Computed values for crystals that contain aluminium: elastic constant C33 and elastic constant C11

These are my PW91 results from SIESTA 5.4.2 for 8 crystals that contain aluminium, listing the elastic constant C33 and elastic constant C11 of each.

```
crystal           C33 (GPa)  C11 (GPa)
GaAlSb2 (P3m1)        102.5         89
LuAlIn2 (P4/mmm)       99.1        103
LiZnAlF6 (P312)       139.7        139
AlP (wurtzite)        168.9        146
Al3P2N (I-4m2)        130.2        190
AlInO3 (R3m)          303.5        278
Al2NiRu (P4/mmm)      318.9        293
Sc2AlN3 (P-3m1)       457.2        420
```

Sc2AlN3 has the highest elastic constant C11 in the table at 420 GPa, and GaAlSb2 has the lowest elastic constant C11 at 89 GPa. In general, the elastic constant C11 and the elastic constant C33 go up together here. Where the elastic constant C11 is higher, the elastic constant C33 tends to be higher too. One case that doesn't fit is LuAlIn2 compared with GaAlSb2. The elastic constant C11 of LuAlIn2 is 103 GPa and that of GaAlSb2 is 89 GPa, but the elastic constant C33 of LuAlIn2 (99.1 GPa) is lower than the 102.5 GPa of GaAlSb2.